Calculated mean nearest-neighbour distance and density of crystals that contain phosphorus

This table holds calculated mean nearest-neighbour distance and density for 9 crystals that contain phosphorus. The calculations used rev-vdW-DF2 as implemented in Quantum ESPRESSO 7.5. Mean atomic mass is taken from the formula, not from the calculations.

| crystal | mean nearest-neighbour distance (Å) | mean atomic mass (u) | density (g/cm³) |
|---|---|---|---|
| FePTe3 (R-3) | 2.487 | 94 | 6.67 |
| WPF (P-6m2) | 2.413 | 78 | 8.60 |
| GaP (P-6m2) | 2.264 | 50 | 3.59 |
| GaP (P6_3/mmc) | 2.256 | 50 | 3.44 |
| CdSnP2S6 (R3) | 2.205 | 49 | 3.50 |
| InPS4 (I222) | 2.155 | 46 | 2.97 |
| Al2PBr (P-6m2) | 2.420 | 41 | 2.65 |
| AlP2N3 (P-3m1) | 1.818 | 22 | 2.91 |
| AlPN2 (C2/m) | 1.723 | 21 | 2.86 |

The highest density belongs to WPF, at 8.60 g/cm³. The lowest density belongs to Al2PBr, at 2.65 g/cm³. In most cases, the density is higher where the mean atomic mass is higher. One case against the trend: for FePTe3 the mean atomic mass is 94 u and the density is 6.67 g/cm³, for WPF the mean atomic mass is 78 u and the density is 8.60 g/cm³. The higher mean atomic mass here comes with the lower density. FePTe3 has heavier atoms than WPF and is still less dense. Its volume per atom is 23.366 Å³, that of WPF 15.048 Å³, and this settles it. Mean density: 2.81 g/cm³ for the 3 crystals that contain aluminium, 4.79 g/cm³ for the rest.